Crystals of two elements, calculated elastic constant C11, density, bulk modulus and volume per atom

The table below lists the elastic constant C11, density, bulk modulus and volume per atom of 10 crystals of two elements, calculated with rev-vdW-DF2 in CP2K.

| crystal | structure | C11 (GPa) | density (g/cm³) | bulk modulus (GPa) | volume per atom (Å³) |
|---|---|---|---|---|---|
| YAl2 | cubic Laves | 173.1 | 3.90 | 80.3 | 20.26 |
| Al2Cu | antifluorite | 154.1 | 4.03 | 93.5 | 16.13 |
| GeS | R3m | 106.3 | 4.12 | 43.8 | 21.10 |
| CuCl | zinc blende | 61.0 | 4.19 | 55.1 | 19.61 |
| GeSe | R3m | 98.4 | 5.26 | 39.4 | 23.94 |
| Ge3C | R3m | 138.6 | 5.27 | 80.0 | 18.11 |
| AlNi | CsCl type | 203.9 | 5.94 | 161.2 | 11.98 |
| AlRu | CsCl type | 316.2 | 7.85 | 202.5 | 13.55 |
| Ag3Pt | Cu3Au type | 158.6 | 12.69 | 130.8 | 16.97 |
| HfRu | CsCl type | 392.0 | 13.76 | 204.1 | 16.86 |

Crystals with a higher bulk modulus generally had a higher elastic constant C11 as well. Against the tendency, Al2Cu shows a higher bulk modulus than YAl2 (93.5 GPa vs. 80.3 GPa), while its elastic constant C11 is lower (154.1 GPa vs. 173.1 GPa). Of the entries, 3 contain germanium. Their mean elastic constant C11 was 114.4 GPa, against 208.4 GPa for the others.